Calculated bulk modulus and elastic constant C13 for crystals that contain tin

We use MACE 0.3.16 with MACE-MPA-0 to calculate the bulk modulus and elastic constant C13 of 13 crystals that contain tin. The table shows the results.

<table>
<tr><th>crystal</th><th>structure</th><th>bulk modulus (GPa)</th><th>C13 (GPa)</th></tr>
<tr><td>SnPbSeS</td><td>R3m</td><td>45.03</td><td>36.56</td></tr>
<tr><td>MoSn3S8</td><td>R-3m</td><td>33.93</td><td>12.71</td></tr>
<tr><td>Si4SnC5</td><td>I-4m2</td><td>195.16</td><td>145.36</td></tr>
<tr><td>CuSnO3</td><td>R3c</td><td>167.20</td><td>123.03</td></tr>
<tr><td>InCoSn2</td><td>P-6m2</td><td>60.44</td><td>46.40</td></tr>
<tr><td>Ta3Nb3Sn2</td><td>R32</td><td>155.36</td><td>119.16</td></tr>
<tr><td>RbKSn2O3</td><td>R-3m</td><td>20.99</td><td>3.89</td></tr>
<tr><td>Sn6SeS5</td><td>P-3m1</td><td>55.54</td><td>47.81</td></tr>
<tr><td>Co3Cu3Sn2</td><td>R-3m</td><td>149.44</td><td>93.09</td></tr>
<tr><td>In2Ni3Sn</td><td>P6/mmm</td><td>105.03</td><td>50.33</td></tr>
<tr><td>Sc2FeGe2Sn4</td><td>I4/mmm</td><td>65.93</td><td>56.98</td></tr>
<tr><td>CdSnSb2</td><td>I-42d</td><td>39.90</td><td>34.91</td></tr>
<tr><td>MgSnP</td><td>P4/nmm</td><td>57.39</td><td>33.81</td></tr>
</table>

At 145.36 GPa, the elastic constant C13 of Si4SnC5 is the highest elastic constant C13 in the table. The lowest elastic constant C13 belongs to RbKSn2O3, with 3.89 GPa. As a rule, the table shows a higher bulk modulus for crystals whose elastic constant C13 is higher. The trend breaks for SnPbSeS and MgSnP. Although the elastic constant C13 of SnPbSeS is higher (36.56 GPa, compared with 33.81 GPa for MgSnP), the bulk modulus of SnPbSeS is lower (45.03 GPa, compared with 57.39 GPa). Taking the 3 crystals that contain sulfur as one group, we obtain a mean elastic constant C13 of 32.36 GPa. The other crystals give 70.70 GPa.